### Distance to the site's neighbours and change in volume per atom across point defects in crystals that contain lithium

This table covers 12 point defects in crystals that contain lithium and gives distance to the site's neighbours and change in volume per atom for each. The values come from PET-OMat-S calculations run in UPET.

```
crystal     crystal structure                                                               defect  mean distance to neighbours (Å)  change in volume (%)
LiPd2Ge               Heusler                                           Co-doped, cell of 32 atoms                           2.5603                −1.260
Li4HgP2                  R-3m                                           Mg-doped, cell of 28 atoms                           2.7070                −0.233
LiIr3                    Imm2                                                             6.67% Pd                           2.7006                 0.209
Li2InPd                 F-43m                                           Pb-doped, cell of 32 atoms                           2.8165                 0.715
Li2CdPd               Heusler                                           Ga-doped, cell of 32 atoms                           2.7434                 1.034
LiZn3CdPt3              P-4m2                                           Au-doped, cell of 32 atoms                           2.7999                 1.359
Li2HfMoO6                  R3                                           Nb-doped, cell of 40 atoms                           2.0145                 1.534
LiTi2O4                spinel                                                              6.25% B                           2.0552                 1.868
Li3N                   P6/mmm                                           Pb-doped, cell of 32 atoms                           2.5351                 2.683
LiInO2               I4_1/amd                      25% Ni, +1.2% biaxial strain in the (001) plane                           2.3759                 2.991
Li2BeSiO4              C222_1                                                              12.5% F                           1.7110                 6.434
LiH                      R-3m  Pb-doped, −2.4% biaxial strain in the (111) plane, cell of 32 atoms                           2.2908                 8.026
```

Pb-doped Li2InPd has the largest distance to the site's neighbours in the table, 2.8165 Å. Li2BeSiO4 with 12.5% F has the smallest distance to the site's neighbours, 1.7110 Å. Distance to the site's neighbours and change in volume per atom run in opposite directions, as a rule. A larger distance to the site's neighbours mostly comes with a smaller change in volume per atom. Au-doped LiZn3CdPt3 and Co-doped LiPd2Ge go against this. Au-doped LiZn3CdPt3 has the larger distance to the site's neighbours (2.7999 Å against 2.5603 Å) but the larger change in volume per atom (1.359 % against −1.260 %). Compare Co-doped LiPd2Ge (distance to the site's neighbours 2.5603 Å, change in volume per atom −1.260 %) with Pb-doped Li3N (distance to the site's neighbours 2.5351 Å, change in volume per atom 2.683 %). The distance to the site's neighbours is nearly equal, the change in volume per atom is not.